### Table of volume per atom and density for crystals of space group P3m1

This exercise uses 9 crystals of space group P3m1. Their volume per atom and density come from calculations with PBEsol in SIESTA.

| crystal | volume per atom (Å³) | density (g/cm³) |
|---|---|---|
| Li4SO3 | 10.0 | 2.2 |
| Al3SbP2 | 23.5 | 3.1 |
| AlB2AsP2 | 14.8 | 3.5 |
| SiGe7 | 23.0 | 4.9 |
| GaInAsN | 19.3 | 5.9 |
| AgAuI2 | 34.1 | 6.8 |
| Zr3HfAlInN2 | 16.5 | 7.8 |
| In2Pd2Bi | 21.5 | 10.1 |
| InNi3AuBi | 15.4 | 12.5 |

The density and the volume per atom show no clear relation in this table. We use one rule. Divide the mean atomic mass in u by the volume per atom in Å³. Then multiply by 1.6605. The result is the density in g/cm³. Now group the crystals. Those that contain indium number 4. Their density averages 9.1 g/cm³, against 4.1 g/cm³ for the others. Of all the crystals, InNi3AuBi has the highest density. It is 12.5 g/cm³. At the other end stands Li4SO3, with 2.2 g/cm³.